Using CP2K, PBE calculations were carried out for 8 crystals that contain lithium. The table holds their calculated band gaps. The crystal structures had been relaxed with PBEsol before these calculations. Unlike the other columns, the mean atomic mass came from the formula rather than from the calculations.

```
crystal             band gap (eV)  mean atomic mass (u)
LiAl2Hg2 (P4/nmm)           0.000                  92.4
NaLiTa2O6 (P4/mmm)          2.424                  48.8
LiRh (WC type)              0.000                  54.9
LiInSn2O6 (Pmm2)            0.963                  45.5
Li4SiPbP4 (Amm2)            0.000                  38.7
LiInO (C2/m)                0.000                  45.9
LiGaO2 (R-3m)               4.004                  27.2
Na3LiF4 (Pm-3m)             6.668                  19.0
```

Where the band gap was larger, the mean atomic mass was usually lower. NaLiTa2O6 and Li4SiPbP4 went against this tendency. NaLiTa2O6 had the larger band gap (2.424 eV against 0.000 eV), yet its mean atomic mass (48.8 u) was higher than that of Li4SiPbP4 (38.7 u).